For 7 chlorine-doped crystals, the table gives the change in volume per atom, substitution energy and distance to the site's neighbours as calculated with rev-vdW-DF2 in VASP.

```
crystal    crystal structure                      defect  change in volume (%)  substitution energy (eV)  mean distance to neighbours (Å)
MoTe2               P6_3/mmc  Cl-doped, cell of 24 atoms                  −1.3                    −0.150                            2.485
WMoTe2SeS               P3m1  Cl-doped, cell of 24 atoms                  −1.3                     0.714                            2.508
WMoTe2Se2              P-6m2  Cl-doped, cell of 24 atoms                   0.2                     0.645                            2.546
TiPtS4                 P-3m1  Cl-doped, cell of 24 atoms                   1.5                    −0.592                            2.562
NbMoSe4                P-6m2  Cl-doped, cell of 24 atoms                   0.0                    −1.153                            2.568
MoTeSe                    Pm  Cl-doped, cell of 24 atoms                   0.5                    −0.594                            2.630
Sc2Pb2Se5              P-3m1  Cl-doped, cell of 36 atoms                  −0.7                    −1.007                            2.671
```

On the whole, the crystals with the larger distance to the site's neighbours have the lower substitution energy. Cl-doped WMoTe2SeS and Cl-doped MoTe2 break the tendency. The distance to the site's neighbours is larger for Cl-doped WMoTe2SeS (2.508 Å, against 2.485 Å), while the substitution energy is higher for Cl-doped WMoTe2SeS (0.714 eV, against −0.150 eV).

All defects here carry no charge. We compute their energies for atoms exchanged with the pure elements.